The following table gives calculated values for the distance to the site's neighbours, change in volume per atom and substitution energy of 11 point defects in crystals that contain sulfur. The calculations were carried out in the unnamed plane-wave code with HSE06.

| crystal | crystal structure | defect | mean distance to neighbours (Å) | change in volume (%) | substitution energy (eV) |
|---|---|---|---|---|---|
| ZnAg2SiS4 | Pc | O-doped, cell of 32 atoms | 2.322 | −1.32 | −1.6 |
| ZnS | zinc blende | Mn-doped, cell of 32 atoms | 2.420 | 0.75 | −0.4 |
| MgCd5S6 | P3m1 | Se-doped, cell of 36 atoms | 2.635 | 0.72 | 0.1 |
| Cu2ZnSnS4 | I-42m | Fe-doped, cell of 32 atoms | 2.360 | 0.11 | 0.1 |
| ZnCd5Se2S4 | Cm | Br-doped, cell of 24 atoms | 2.858 | 3.66 | 1.3 |
| CuInS2 | P-4m2 | Br-doped, cell of 32 atoms | 2.825 | 2.99 | 1.4 |
| ZnGa2S4 | P-42m | P-doped, cell of 28 atoms | 2.340 | 0.89 | 2.0 |
| SiS2 | I-42d | In-doped, cell of 48 atoms | 2.450 | 1.67 | 2.3 |
| In2S3 | R-3c | Sb-doped, cell of 40 atoms | 2.841 | 2.04 | 2.7 |
| AgSbS | Pnma | N-doped, cell of 24 atoms | 2.155 | −3.71 | 3.5 |
| V5S4 | I4/m | Sn-doped, cell of 27 atoms | 2.632 | 4.29 | 5.6 |

- Of the crystals in the table, Br-doped ZnCd5Se2S4 has the largest distance to the site's neighbours, 2.858 Å, and N-doped AgSbS has the smallest, 2.155 Å.
- In most cases, a crystal whose distance to the site's neighbours is larger also has a change in volume per atom that is larger.
- The trend does not hold for Sb-doped In2S3 and Sn-doped V5S4. Although the distance to the site's neighbours of Sb-doped In2S3 is larger (2.841 Å compared with 2.632 Å), its change in volume per atom of 2.04 % is smaller than the 4.29 % of Sn-doped V5S4.
- Although Se-doped MgCd5S6 and Sn-doped V5S4 have almost equal distance to the site's neighbours, 2.635 Å and 2.632 Å, their values of change in volume per atom are clearly different, 0.72 % and 4.29 %.

The defects considered here are neutral, and their energies refer to atoms exchanged with the pure elements.